### Density, band gap and mean nearest-neighbour distance across a set of crystals that contain scandium

The workflow computed density, band gap and mean nearest-neighbour distance for 13 crystals that contain scandium. It used optB88-vdW as the method and CP2K 2026.2 as the program. The results are collected in the following table. The mean atomic mass is not a calculated result. It follows directly from the chemical formula.

```
crystal	density (g/cm³)	mean atomic mass (u)	band gap (eV)	mean nearest-neighbour distance (Å)
Sc2AlBi3 (P-6m2)	7.3	124	0.000	3.025
ScC (rock salt)	3.7	28	0.000	2.337
MgScB4 (Immm)	3.1	19	0.000	2.017
ScAg (CsCl type)	6.3	76	0.000	2.973
ScAu (CsCl type)	10.3	121	0.000	2.935
Sc2AlP3 (P-6m2)	3.2	35	0.000	2.631
Sc2AlAs3 (P-6m2)	4.6	57	0.000	2.735
Sc2AlSb3 (P-6m2)	5.2	80	0.000	2.941
ScAuSn (half-Heusler)	8.6	120	0.230	2.823
Sc6InN7 (R-3m)	4.9	34	0.332	2.260
YScAlN3 (Imm2)	4.8	34	0.640	2.166
YScGaN3 (Imm2)	5.6	41	1.048	2.217
ScAlN2 (P3m1)	3.3	25	3.152	1.945
```

Of all crystals in the table, ScAu has the highest density, with 10.3 g/cm³. MgScB4 has the lowest, with 3.1 g/cm³. In this table, a higher mean atomic mass tends to go with a higher density. The tendency has exceptions. The tendency does not hold for every pair. For Sc2AlP3, the mean atomic mass is higher than for ScC (35 u and 28 u), but the density is lower (3.2 g/cm³ and 3.7 g/cm³). The volume per atom of Sc2AlP3 is 18.432 Å³. For ScC it is 12.764 Å³. This difference makes Sc2AlP3 the less dense crystal, even though its atoms are heavier. The series Sc2AlP3 3.2 g/cm³, Sc2AlAs3 4.6 g/cm³, Sc2AlSb3 5.2 g/cm³, Sc2AlBi3 7.3 g/cm³ replaces one element by the next one down its group. Each step raises the density.